Calculations with r2SCAN in VASP provided the effective electron mass and band gap of the 10 crystals that contain nitrogen in the table.

```
crystal      structure  electron mass (mₑ)  band gap (eV)
LuAl2CNO          R-3m                0.36            0.6
Y2Sc5AlN8         C222                0.26            0.6
MgZn2N2          P-3m1                0.11            0.7
Ga4InN5           R-3m                0.24            1.0
Ti2CN4           P-3m1                1.09            1.1
Sc2Al3In2N7        R3m                0.59            1.3
Sc3Al2InN6        Amm2                0.35            1.8
SiSn2N4         spinel                0.21            2.0
Ta3NbN4O4           Cm                1.44            2.4
Sc3Ga5N8          P3m1                0.22            2.4
```

With 1.44 mₑ, the effective electron mass of Ta3NbN4O4 is the largest in the set. With 0.11 mₑ, that of MgZn2N2 is the smallest. The data give no indication of a systematic dependence of the effective electron mass on the band gap.

These results do not show that every listed crystal can be prepared. Some of the structures are hypothetical.